# Computed band gaps of crystals of space group P-3m1

We calculated the band gaps of 10 crystals of space group P-3m1. The method was r2SCAN, and the program was VASP 6.6.1. The results are in the table. We did not relax the structures here. That had been done earlier with PBE. The mean atomic mass was not a result of the calculations. It followed from the formula.

| crystal | mean atomic mass (u) | band gap (eV) |
|---|---|---|
| FeAuTe2 | 127.00 | 0.000 |
| MnCo2RuPb2 | 114.71 | 0.000 |
| In2Ni3Au | 100.45 | 0.000 |
| Rb2ZrWCl6 | 65.87 | 0.384 |
| Mn9Ag2IrN3 | 62.96 | 0.000 |
| K2ZrWCl6 | 56.60 | 0.395 |
| Na2ZrWCl6 | 53.37 | 0.360 |
| BaMg2P2 | 49.58 | 1.455 |
| BaSr2Zr3O9 | 48.68 | 3.771 |
| SrMg2N2 | 32.85 | 2.272 |

In Na2ZrWCl6 0.360 eV, K2ZrWCl6 0.395 eV, Rb2ZrWCl6 0.384 eV, one element moved down its group. The band gap followed no single direction. A higher mean atomic mass generally went with a smaller band gap. This was a tendency, not a strict rule. An exception appeared with Rb2ZrWCl6. Its mean atomic mass of 65.87 u exceeded the 62.96 u of Mn9Ag2IrN3. Its band gap of 0.384 eV was nonetheless larger than that of Mn9Ag2IrN3, which was 0.000 eV.